Volume per atom, formation energy and band gap for a set of crystals of space group R-3m that contain chlorine

For 13 crystals of space group R-3m that contain chlorine, the volume per atom, formation energy and band gap given below were obtained from PBE+D3(BJ) calculations carried out in VASP.

```
crystal      volume per atom (Å³)  formation energy (eV/atom)  band gap (eV)
AlAuCl4                      21.1                     -0.5443            0.0
Rb2SeBr3Cl3                  30.5                     -1.2337            2.0
CuCl2                        19.6                     -0.4984            0.0
CdCl2                        25.0                     -1.1846            3.4
HfCl                         21.4                     -1.3555            0.0
YCl                          27.3                     -1.5607            0.0
LiInCl4                      22.4                     -1.2512            2.1
P5Cl2                        18.0                      0.0783            0.0
ZrCl                         22.2                     -1.3832            0.0
K2SeBr3Cl3                   29.1                     -1.1987            1.9
CdPtCl6                      29.2                     -0.7260            1.7
InCuCl4                      22.7                     -0.7369            0.5
InAgCl4                      23.4                     -0.7912            1.1
```

Band gap and volume per atom are positively correlated in this set: crystals whose band gap is larger mostly have a larger volume per atom. LiInCl4 and YCl run counter to this tendency. With 2.1 eV, LiInCl4 has a larger band gap than YCl with 0.0 eV, but a smaller volume per atom: 22.4 Å³ compared with 27.3 Å³. The comparison of CdCl2 with CdPtCl6 also departs from the trend. Although the band gap of CdCl2 is larger (3.4 eV compared with 1.7 eV), its volume per atom of 25.0 Å³ is smaller than the 29.2 Å³ found for CdPtCl6.